## Point defects in crystals that contain aluminium: calculated change in volume per atom and maximum gap near the Fermi level

For 11 point defects in crystals that contain aluminium, the following table gives the change in volume per atom and maximum gap near the Fermi level. These values come from calculations with r2SCAN, carried out in VASP.

```
crystal	crystal structure	defect	change in volume (%)	max. gap near the Fermi level (eV)
Al2GaInSb4	Amm2	Sn-doped, cell of 32 atoms	1.92	0.278
AlGa2Sb3	Cm	16.7% Si	0.50	0.517
Sc3AlN4	Pmmm	S-doped, +0.75% biaxial strain in the (100) plane, cell of 32 atoms	1.91	0.562
AlGaSbAs	R3m	Si-doped, cell of 28 atoms	-2.10	0.666
AlInAsP	Pmn2_1	25% Sn	1.25	1.054
Y3Al2InN6	P31m	5.56% O	0.05	1.378
Al2Ga3As2P3	Cm	16.7% Mg	0.96	1.672
AlGaO3	R32	16.7% F	8.99	1.966
ScAl2N3	Immm	Sn-doped, cell of 30 atoms	2.82	2.001
Al6P5N	P31m	S-doped, cell of 36 atoms	-0.10	2.010
ScAl2GaO6	P-3m1	4.17% Cl	4.51	3.744
```

Of all the crystals in the table, ScAl2GaO6 with 4.17% Cl has the largest maximum gap near the Fermi level, at 3.744 eV, whereas Sn-doped Al2GaInSb4 has the smallest maximum gap near the Fermi level, at 0.278 eV. No clear trend emerges when the maximum gap near the Fermi level is set against the change in volume per atom for the crystals listed here. Among the crystals in the table, 3 contain antimony. Their mean maximum gap near the Fermi level is 0.487 eV, whereas the mean for the others is 1.798 eV.